## A table of net spin moments per atom for crystals of four elements

We calculated the net spin moments per atom of 7 crystals of four elements using r2SCAN as implemented in VASP. The table below collects the values. The atomic positions and cells came from an earlier relaxation with PBE+U. The column of mean atomic masses derived from the formulas, not from the calculations.

| crystal | structure | mean atomic mass (u) | net moment per atom (μB) |
|---|---|---|---|
| Cr2In6SnO8 | Immm | 61.15 | 0.47 |
| LiCr2Ga3O8 | R3m | 32.01 | 0.43 |
| Mn3Co3B4O12 | R3 | 26.22 | 0.27 |
| Cs3Zn2FeF9 | P6_3/mmc | 50.42 | 0.27 |
| MgV2FeO6 | P1 | 27.80 | 0.20 |
| Sr2MnTl2O6 | I4/mmm | 66.81 | 0.00 |
| Nb2Fe2Cu2O9 | P-3c1 | 37.91 | 0.00 |

Across these crystals, the mean atomic mass and the net spin moment per atom appeared to vary independently.